## Calculated distance to the site's neighbours and change in volume per atom of point defects in crystals that contain zinc

The table lists the distance to the site's neighbours and change in volume per atom of 7 point defects in crystals that contain zinc, which we calculate with MACE-MPA-0 in MACE.

| crystal | crystal structure | defect | mean distance to neighbours (Å) | change in volume (%) |
|---|---|---|---|---|
| ZnSe | wurtzite | Sb-doped, cell of 36 atoms | 2.822 | 2.58 |
| ZnCdTe2 | P3m1 | 25% Mn, +2% biaxial strain in the (0001) plane | 2.790 | 0.43 |
| MgZn2O3 | P31m | Ag-doped, cell of 36 atoms | 2.281 | 1.70 |
| ZnF2 | rutile | 12.5% Ag, +1.6% biaxial strain in the (001) plane | 2.249 | 2.07 |
| ZnS | R3m | 6.67% B | 1.978 | −3.61 |
| ZnSiN2 | P3m1 | Ga-doped, cell of 36 atoms | 1.949 | 0.08 |
| MgZnO2 | Cmmm | Al-doped, +1.6% biaxial strain in the (001) plane, cell of 32 atoms | 1.813 | −0.07 |

The change in volume per atom is largest for Sb-doped ZnSe, at 2.58 %, and smallest for ZnS with 6.67% B, at −3.61 %. Sorting by distance to the site's neighbours, we find that the change in volume per atom mostly rises along with it. A case that does not fit is the comparison of ZnCdTe2 with 25% Mn (distance to the site's neighbours 2.790 Å, change in volume per atom 0.43 %) with ZnF2 with 12.5% Ag (distance to the site's neighbours 2.249 Å, change in volume per atom 2.07 %), where the larger distance to the site's neighbours is accompanied by a smaller change in volume per atom. The distance to the site's neighbours barely separates ZnS with 6.67% B (1.978 Å) from Ga-doped ZnSiN2 (1.949 Å), while the change in volume per atom does: −3.61 % against 0.08 %.